Calculations with r2SCAN in VASP supply the density, transverse speed of sound and mean nearest-neighbour distance of 8 crystals that contain lead, and these values make up the table below.

```
crystal    structure  density (g/cm³)  transverse speed of sound (km/s)  mean nearest-neighbour distance (Å)
Pb4Te3Se        Pmmm            7.979                              1.83                               3.1918
Pb2SeS         P-3m1            7.778                              1.99                               3.0315
SnPb2S3        P-3m1            6.707                              2.21                               2.9496
Ca6SnPbO2      Fm-3m            4.378                              3.40                               2.6212
CdPbP2         I-42d            5.851                              2.12                               2.5897
CaPbF4        P4/mmm            5.828                              2.37                               2.4231
Si7Pb             Pm            3.798                              3.74                               2.3830
Si2PbC3       P6_3mc            6.496                              4.36                               1.9254
```

In most cases, the crystals whose transverse speed of sound is higher are those whose mean nearest-neighbour distance is smaller. One exception is SnPb2S3. Its transverse speed of sound of 2.21 km/s exceeds the 2.12 km/s of CdPbP2, while its mean nearest-neighbour distance, at 2.9496 Å, is larger than that of CdPbP2, at 2.5897 Å. Of the crystals in the table, Si2PbC3 has the highest transverse speed of sound, at 4.36 km/s, and Pb4Te3Se the lowest, at 1.83 km/s.